**Crystals that contain iron: density of states near the Fermi level, degree of spin polarisation near the Fermi level and net spin moment per atom**

We consider 14 crystals that contain iron. Their density of states near the Fermi level, degree of spin polarisation near the Fermi level and net spin moment per atom, given in the table, are results of PBEsol calculations carried out in FLEUR MaX-R8.1. All structures entered the calculations in the form obtained from an earlier relaxation with PBE. The mean atomic mass in the table is not a result of the calculations. It follows directly from the chemical formula.

<table>
<tr><th>crystal</th><th>structure</th><th>DOS within 0.2 eV of the Fermi level (states/eV per atom)</th><th>degree of spin polarisation (%)</th><th>net moment per atom (μB)</th><th>mean atomic mass (u)</th></tr>
<tr><td>AlFe2B2</td><td>Cmmm</td><td>0.43</td><td>7.50</td><td>0.51</td><td>32.06</td></tr>
<tr><td>Fe3CoB4</td><td>Imm2</td><td>0.59</td><td>55.35</td><td>0.53</td><td>33.71</td></tr>
<tr><td>Zn2Fe3Ni5</td><td>P4/mmm</td><td>0.61</td><td>36.85</td><td>1.01</td><td>59.18</td></tr>
<tr><td>FeCo</td><td>Imma</td><td>0.70</td><td>56.91</td><td>2.20</td><td>57.39</td></tr>
<tr><td>MnFeNi4Pt2</td><td>C2/m</td><td>0.73</td><td>38.85</td><td>1.21</td><td>91.96</td></tr>
<tr><td>FeCoNiPt</td><td>Pmmm</td><td>0.76</td><td>49.94</td><td>1.42</td><td>92.14</td></tr>
<tr><td>MnFePd5Pt</td><td>Pmmm</td><td>0.77</td><td>9.96</td><td>1.09</td><td>104.75</td></tr>
<tr><td>FeNi2</td><td>Cmmm</td><td>0.85</td><td>62.23</td><td>1.35</td><td>57.74</td></tr>
<tr><td>Fe2Co3Au3</td><td>Pmmm</td><td>0.86</td><td>65.02</td><td>1.37</td><td>109.92</td></tr>
<tr><td>Fe2Co2N</td><td>P4/mmm</td><td>0.91</td><td>44.70</td><td>1.56</td><td>48.71</td></tr>
<tr><td>Fe2As</td><td>P4/nmm</td><td>0.94</td><td>71.75</td><td>1.10</td><td>62.20</td></tr>
<tr><td>Fe3Co2Pd</td><td>Cmmm</td><td>1.00</td><td>72.14</td><td>2.08</td><td>65.30</td></tr>
<tr><td>MnFe2Ge</td><td>Heusler</td><td>1.05</td><td>93.37</td><td>0.76</td><td>59.81</td></tr>
<tr><td>FeCo</td><td>Cmme</td><td>1.07</td><td>63.08</td><td>2.15</td><td>57.39</td></tr>
</table>

A general tendency may be observed here: the higher the degree of spin polarisation near the Fermi level, the higher, as a rule, the density of states near the Fermi level. The tendency does not hold in every case. Compare Fe3CoB4 and MnFePd5Pt: the former has the higher degree of spin polarisation near the Fermi level (55.35 % against 9.96 %), but its density of states near the Fermi level is lower (0.59 states/eV per atom against 0.77 states/eV per atom).

Calculations such as these cannot tell us whether every crystal listed can actually be made, and some are known only on paper.